**Crystals of space group I4/mmm: computed volumes per atom**

We calculated the volumes per atom of 13 crystals of space group I4/mmm. The method was PBE, and the program was VASP 6.6.1. The results are in the table. Unlike the other columns, the mean atomic mass was not computed. It was derived from the formula.

| crystal | mean atomic mass (u) | volume per atom (Å³) |
|---|---|---|
| Si4N | 25.3 | 16.7 |
| RhH2 | 35.0 | 6.7 |
| MgSe | 51.6 | 20.9 |
| WB3 | 54.1 | 8.7 |
| WCl2F2 | 58.5 | 13.7 |
| Ga2GeSe2 | 74.0 | 21.8 |
| CoBr4 | 75.7 | 27.1 |
| TaBr5 | 96.7 | 37.3 |
| Tb2Y2H | 99.3 | 30.7 |
| In2Te2O | 100.2 | 29.7 |
| TiIn4 | 101.4 | 25.2 |
| Ge2Sb2Te | 103.3 | 26.8 |
| Si3Bi2Te2 | 108.2 | 29.2 |

Of all the crystals, TaBr5 reached the largest volume per atom: 37.3 Å³. RhH2 had the smallest volume per atom: 6.7 Å³. Volume per atom and mean atomic mass tended to rise together. A larger volume per atom usually came with a higher mean atomic mass. An exception appeared with TaBr5. Its volume per atom of 37.3 Å³ exceeded the 26.8 Å³ of Ge2Sb2Te. Its mean atomic mass of 96.7 u was nonetheless lower than that of Ge2Sb2Te, which was 103.3 u.